The table lists distance to the site's neighbours and change in volume per atom for 7 manganese-doped crystals that contain silicon, calculated at the PET-OMat-S level with UPET.

```
crystal,crystal structure,defect,mean distance to neighbours (Å),change in volume (%)
WSiGe,I4mm,"Mn-doped, cell of 27 atoms",2.650,-1.0
Si3N4,P31c,"Mn-doped, cell of 56 atoms",1.870,0.7
CoNiSi4,P4/mmm,"Mn-doped, cell of 24 atoms",2.316,0.9
Pt2Si,I4/mmm,"Mn-doped, cell of 24 atoms",2.675,-1.2
Sc5Si3,P6_3/mcm,"Mn-doped, cell of 32 atoms",3.214,-0.9
SiGe3,P3m1,"Mn-doped, cell of 32 atoms",2.446,0.5
CoSi,P2_13,"Mn-doped, cell of 32 atoms",2.571,0.8
```

As a rule, though not strictly, the change in volume per atom falls as the distance to the site's neighbours rises in this table. Mn-doped CoNiSi4 and Mn-doped Si3N4 go against this tendency: Mn-doped CoNiSi4 has the larger distance to the site's neighbours (2.316 Å against 1.870 Å), yet its change in volume per atom is larger (0.9 % against 0.7 %). Among these crystals, the largest change in volume per atom belongs to Mn-doped CoNiSi4 and the smallest change in volume per atom to Mn-doped Pt2Si.